## Crystals that contain vanadium and their calculated elastic constant C44 and elastic constant C11

The elastic constant C44 and elastic constant C11 of the 14 crystals that contain vanadium in the following table are calculated values, obtained with PET-OMAD-S as implemented in UPET.

| crystal | C44 (GPa) | C11 (GPa) |
|---|---|---|
| V2WN3 (P-62c) | 232.1 | 588 |
| VWC (I-4m2) | 78.6 | 533 |
| Ta4VC5 (R-3m) | 215.0 | 513 |
| NbVCN (P3m1) | 159.2 | 502 |
| TaVN2 (P31m) | 176.0 | 485 |
| Nb2V2CN3 (P4mm) | 76.7 | 476 |
| Nb2VCN2 (P3m1) | 95.6 | 466 |
| VSi3C4 (P3m1) | 86.2 | 410 |
| ZrV2N3 (P-3m1) | 171.8 | 408 |
| VGaC2 (P6_3mc) | 53.0 | 273 |
| TaNbV2O10 (P4) | 37.1 | 205 |
| ZrV2 (cubic Laves) | 0.5 | 119 |
| VInCd2As4 (I-4) | 15.0 | 74 |
| V2Se5 (I4/mmm) | 7.4 | 56 |

- There is a general tendency for the elastic constant C11 to be higher in crystals whose elastic constant C44 is higher.
- This is not without exceptions. ZrV2N3, whose elastic constant C44 of 171.8 GPa is higher than that of VWC (78.6 GPa), has an elastic constant C11 of 408 GPa, which is lower than the 533 GPa of VWC.
- The comparison of VSi3C4 with Nb2V2CN3 yields an exception too, because the elastic constant C44 of VSi3C4 is higher (86.2 GPa against 76.7 GPa) and yet its elastic constant C11 is lower, 410 GPa as opposed to 476 GPa for Nb2V2CN3.